For each of 10 films that contain oxygen, the table gives ionisation energy and mean nearest-neighbour distance. Values are results of PBEsol calculations carried out with Quantum ESPRESSO 7.5.

| crystal | crystal structure | film | ionisation energy (eV) | mean nearest-neighbour distance (Å) |
|---|---|---|---|---|
| ZrHfO4(110) | I4_1/a | 7.1 Å | 5.84 | 2.01 |
| CsRbO2(100) | Imm2 | 10.5 Å | 2.04 | 2.15 |
| V2Zn2O7(110) | C2/m | 10.1 Å | 7.55 | 1.77 |
| Li2NbSbO6(010) | Amm2 | 6.6 Å | 7.82 | 1.88 |
| MgO(110) | rock salt | 11.9 Å | 4.69 | 2.05 |
| HfO2(010) | P2_1/c | 7.8 Å | 3.74 | 2.01 |
| K2PdO2(010) | Immm | 5.3 Å | 1.57 | 2.20 |
| Sc2O3(0001) | P-3m1 | 5.6 Å | 7.12 | 2.11 |
| ScNbO4(001) | P2/c | 5.1 Å | 6.90 | 1.89 |
| AlInO3(11-20) | R3c | 7.7 Å | 6.63 | 1.90 |

The mean nearest-neighbour distance and the ionisation energy broadly move in opposite directions: a larger mean nearest-neighbour distance usually comes with a lower ionisation energy. A counterexample is Sc2O3(0001) against ZrHfO4(110): its mean nearest-neighbour distance is larger (2.11 Å against 2.01 Å), but its ionisation energy of 7.12 eV is higher than the 5.84 eV of ZrHfO4(110).